Table of volume per atom and density for crystals that contain zinc

The volume per atom and density below were calculated for 8 crystals that contain zinc with PBE, using GPAW 26.7.0. The mean atomic mass column is derived from the formula, not computed.

\begin{tabular}{lrrr}
\hline
crystal & volume per atom (Å³) & mean atomic mass (u) & density (g/cm³) \\
\hline
ZnCd2Te2Se (P3m1) & 31.483 & 104.06 & 5.5 \\
Zn4CdTe4S (Imm2) & 28.494 & 91.64 & 5.3 \\
Zn2TeSe (R-3m) & 21.531 & 84.33 & 6.5 \\
ZnBeTe2 (P-4m2) & 25.922 & 82.40 & 5.3 \\
Zn2TeS (P4/mmm) & 20.462 & 72.60 & 5.9 \\
Zn8Te3Se2S3 (Pm) & 24.220 & 72.50 & 5.0 \\
Sc2ZnSi (P4/mmm) & 18.234 & 45.84 & 4.2 \\
Mg2ZnCd3O6 (C2/m) & 11.624 & 45.60 & 6.5 \\
\hline
\end{tabular}

No clear trend connects density with volume per atom in this table. The density follows from the mean atomic mass over the volume per atom, in u per Å³, times 1.6605 for g/cm³.

Measured volumes are usually slightly smaller than those from PBE, so its densities are slightly low.